For 8 crystals that contain hafnium, we calculated density and elastic constant C33 with MACE-MPA-0, using MACE 0.3.16. The results are given in the following table.

```
crystal     structure  density (g/cm³)  C33 (GPa)
Ba2HfTe4       I4/mmm            5.923       76.0
HfWTe8           P422            7.638       81.8
HfGeO4          P-4m2            8.087      162.7
HfTiTa2Si4        R3m            8.562      176.8
HfRuN            P3m1           12.243      293.1
HfFeB           P-62m           11.537      313.7
CsLaHf2O6      P4/mmm            8.306      333.7
Zr2HfTaN4        P4mm           10.536      429.2
```

The density ranges from 5.923 g/cm³ for Ba2HfTe4 to 12.243 g/cm³ for HfRuN. When the crystals are compared pairwise, the one with the higher density mostly has the higher elastic constant C33 too. Not every pair follows the rule. For HfRuN the density is 12.243 g/cm³ and for CsLaHf2O6 it is 8.306 g/cm³, yet the elastic constant C33 of HfRuN (293.1 GPa) is lower than that of CsLaHf2O6 (333.7 GPa).